Using VASP 6.6.1 at the r2SCAN level, we calculated the defect formation energy and maximum shift of a host atom of 12 point defects in crystals that contain lithium. The results are tabulated below.

| crystal | crystal structure | defect | defect formation energy (eV) | max. shift of a host atom (Å) |
|---|---|---|---|---|
| Li2S | antifluorite | S vacancy, cell of 47 atoms | 5.31 | 0.020 |
| LiCu3 | I4/mmm | Li-on-Cu antisite (site 1 of 2), cell of 32 atoms | 0.01 | 0.041 |
| LiPd7 | Fm-3m | Pd vacancy (next to 12 Pd), cell of 31 atoms | 1.54 | 0.050 |
| Li3Ag | Fm-3m | Li-on-Ag antisite, cell of 32 atoms | 0.11 | 0.080 |
| KLi2PS4 | I-42m | S-on-P antisite, cell of 32 atoms | 3.89 | 0.095 |
| Li2GePbS4 | I-42m | Pb vacancy, cell of 31 atoms | 3.95 | 0.165 |
| Li3Bi | Fm-3m | Bi vacancy, cell of 31 atoms | 0.92 | 0.171 |
| Li2CdAu | Heusler | Cd vacancy, cell of 31 atoms | 0.52 | 0.211 |
| Li2AuGe | F-43m | Au vacancy, cell of 31 atoms | 1.89 | 0.248 |
| Li2Cu2TeSe | P4mm | Te vacancy, cell of 23 atoms | 2.29 | 0.293 |
| Li2CdPd | Heusler | Li vacancy, cell of 31 atoms | 0.94 | 0.447 |
| LiC6 | P6/mmm | O interstitial, cell of 43 atoms | −0.22 | 0.749 |

Within this set, knowing the defect formation energy of a crystal says little about its maximum shift of a host atom. The energies below are for neutral defects, taking the pure elements as the source and sink of the exchanged atoms.